## Band gaps for a set of crystals that contain sulfur

Given below are band gaps of 9 crystals that contain sulfur, as calculated with HSEsol using the unnamed code. The geometries used here come from an earlier relaxation with PBE. The mean atomic mass column is fixed by composition and is not a result of the calculations.

| crystal | structure | band gap (eV) | mean atomic mass (u) |
|---|---|---|---|
| Ag2S | Pn-3m | 2.53 | 82.6 |
| KGdIr2S6 | P4/mmm | 0.00 | 77.3 |
| Ti2CuS4 | spinel | 0.00 | 41.1 |
| SnPb4S5 | I4/mmm | 0.41 | 110.8 |
| Ag8SO3 | F-43m | 1.38 | 78.6 |
| ZrTiS4 | Pmmn | 1.38 | 44.6 |
| Zn3TeS2 | I-4m2 | 1.94 | 64.6 |
| La4CdS6O | P6_3mc | 3.29 | 73.0 |
| Ca2Ti2SO5 | Amm2 | 3.09 | 28.8 |

With almost equal mean atomic mass, 77.3 u for KGdIr2S6 and 78.6 u for Ag8SO3, the two still differ clearly in band gap (0.00 eV and 1.38 eV). In this table, the band gap does not follow the mean atomic mass in any clear way. A mean band gap of 2.59 eV is found for the 3 crystals that contain oxygen, against 1.04 eV for the rest.